Band gap, volume per atom and formation energy of crystals that contain chlorine, a worked exercise

Consider the following 15 crystals that contain chlorine. Their band gap, volume per atom and formation energy were calculated using CP2K at the rev-vdW-DF2 level, and the results are given in the table.

```
crystal,structure,band gap (eV),volume per atom (Å³),formation energy (eV/atom)
CsSnCl3,Pnma,2.71,32.7,-1.6569
NbAlAs2Cl2,P2/m,0.00,21.2,-0.5661
NbBiCl,P3m1,0.00,24.1,-0.4772
NbS2Cl2,C2/m,1.30,21.7,-1.2375
Hf2SeSCl4,P4/mmm,0.80,30.9,-1.4898
Rb2GaTlCl6,P4/mmm,0.00,30.7,-1.4847
NaInCl4,R-3m,1.54,24.4,-1.3613
ZrHf2TiCl16,P1,2.38,26.3,-1.9864
K2PdCl4,P4/mmm,1.12,28.7,-1.5470
ScCl2,fluorite,0.00,21.1,-1.8110
NbAlBi2Cl2,P2/m,0.00,26.1,-0.3892
Ru2BrCl5,Amm2,0.00,22.9,-0.7064
ZrHfCl8,P-1,3.46,26.9,-2.0431
CsLiCl2,P4/nmm,5.06,28.2,-2.0814
Rb2LuTlCl6,P4/mmm,0.27,35.5,-1.9431
```

As a general tendency, where the band gap is larger, the formation energy is lower. Compare NbS2Cl2 with ScCl2. The band gap of NbS2Cl2 is larger (1.30 eV against 0.00 eV), while its formation energy is higher (-1.2375 eV/atom against -1.8110 eV/atom).